**Films with (110) faces: calculated mean nearest-neighbour distance and work function**

In the table, calculated values of the mean nearest-neighbour distance and work function are given for 6 films with (110) faces. The calculations were performed with CP2K at the PBE+D3(BJ) level.

\begin{tabular}{lrrrr}
\hline
crystal & crystal structure & film & mean nearest-neighbour distance (Å) & work function (eV) \\
\hline
Ca(110) & fcc & 17.4 Å & 3.86 & 2.6 \\
LaAs(110) & rock salt & 10.9 Å & 3.01 & 3.3 \\
Ga5Sb2P3(110) & – & 10 Å, Sb at the surface & 2.38 & 3.9 \\
Al(110) & fcc & 9.9 Å & 2.78 & 4.1 \\
CdSnS2(110) & P4/mmm & 11.1 Å & 2.68 & 4.2 \\
CuTe(110) & rock salt & 9.5 Å & 2.66 & 4.5 \\
\hline
\end{tabular}

The extremes of the work function are given by CuTe(110) with 4.5 eV at the upper end and by Ca(110) with 2.6 eV at the lower end. The work function and the mean nearest-neighbour distance are found to change in opposite directions in most cases. CdSnS2(110) goes against this: its work function is larger than that of Ga5Sb2P3(110) (4.2 eV against 3.9 eV), yet its mean nearest-neighbour distance is larger (2.68 Å against 2.38 Å).